We calculated density and lattice parameter a for 6 crystals of space group P6/mmm that contain gallium. The method was PBE. The program was SIESTA. The results are listed below. Mean atomic masses were not calculated by the method. They are taken from the formula.

```
crystal       density (g/cm³)  mean atomic mass (u)   a (Å)
YGa2                      5.9                    76  4.2291
HfGa2                    10.0                   106  4.2977
LaGa2                     6.3                    93  4.3453
SrGa2                     4.7                    76  4.3901
BaGa2                     5.2                    92  4.4798
La2Al3Ga3Pd4              7.3                    83  5.5081
```

The density ranges from 4.7 g/cm³ for SrGa2 to 10.0 g/cm³ for HfGa2. A higher density tends to go with a higher mean atomic mass. Compare YGa2 with BaGa2. The density of YGa2, 5.9 g/cm³, is higher than the 5.2 g/cm³ of BaGa2. The mean atomic mass of YGa2, 76 u, is lower than the 92 u of BaGa2. This goes against the tendency. The larger volume per atom of BaGa2 accounts for its lower density. That volume is 29.578 Å³. The value for YGa2 is 21.270 Å³. This more than offsets the heavier atoms of BaGa2.